The table lists the formation energy and mean nearest-neighbour distance of 13 crystals of space group I4mm. All values were calculated with SevenNet-0 in SevenNet 0.13.0.

```
crystal        formation energy (eV/atom)  mean nearest-neighbour distance (Å)
TaNbO5                            -2.6221                                 1.92
CaLaAlO4                          -3.2248                                 2.06
Sr3HfTiO7                         -3.2029                                 2.15
ZrHf3Pb4O12                       -2.5677                                 2.15
Sr2CaHf2O7                        -3.2811                                 2.17
SnPbSO2                           -0.8605                                 2.39
SnPbSeO2                          -0.9151                                 2.42
SnPbTeO2                          -0.9435                                 2.47
Ti4V4Mn4Fe3Co                     -0.3397                                 2.49
NaYZn6P5                          -0.3563                                 2.54
GdMn2AlAs                         -0.5046                                 2.55
MoSiGe                            -0.3792                                 2.66
CuRh2Mo2                          -0.1317                                 2.70
```

The formation energy spans from -3.2811 eV/atom for Sr2CaHf2O7 to -0.1317 eV/atom for CuRh2Mo2. A larger mean nearest-neighbour distance usually goes with a higher formation energy in this table. The trend fails for Sr2CaHf2O7 against TaNbO5. Mean nearest-neighbour distance: 2.17 Å and 1.92 Å. Formation energy: -3.2811 eV/atom and -2.6221 eV/atom. The formation energy of Sr2CaHf2O7 is lower despite the larger mean nearest-neighbour distance. The same break in the trend appears for SnPbTeO2 and SnPbSO2. The mean nearest-neighbour distance of SnPbTeO2 (2.47 Å) is larger than that of SnPbSO2 (2.39 Å). Even so, the formation energy of SnPbTeO2 (-0.9435 eV/atom) is lower than that of SnPbSO2 (-0.8605 eV/atom). The 3 crystals that contain hafnium have a mean formation energy of -3.0172 eV/atom. The rest average -1.0277 eV/atom. SnPbSO2 -0.8605 eV/atom, SnPbSeO2 -0.9151 eV/atom, SnPbTeO2 -0.9435 eV/atom. Here one element moves down its group, and the formation energy falls each time.